Using revPBE as implemented in Quantum ESPRESSO 7.5, we computed the mean nearest-neighbour distance and band gap of 11 crystals that contain zinc. The table below summarizes these values.

```
crystal            mean nearest-neighbour distance (Å)  band gap (eV)
ZnCdHgTe3 (P3m1)                                2.8035            0.0
Zn2AlPd (F-43m)                                 2.6883            0.0
ZnCdHgSe3 (P3m1)                                2.6120            0.0
ZnSe (wurtzite)                                 2.5017            1.2
ZnS (wurtzite)                                  2.3758            2.1
ZnO (rock salt)                                 2.1795            0.8
MgZn3O4 (Pm-3m)                                 2.1717            1.1
MgZnO2 (P4/mmm)                                 2.1594            1.5
Mg3ZnO4 (Pm-3m)                                 2.1535            2.1
ZnO (zinc blende)                               2.0149            0.7
ZnAl2O4 (spinel)                                1.9498            3.8
```

The 6 crystals that contain oxygen have a mean band gap of 1.7 eV, while the others average 0.7 eV. There is a broad tendency for the band gap to be smaller in crystals whose mean nearest-neighbour distance is larger. Compare ZnS with ZnO (zinc blende). The mean nearest-neighbour distance is larger for ZnS (2.3758 Å against 2.0149 Å), but the band gap of ZnS is larger (2.1 eV against 0.7 eV).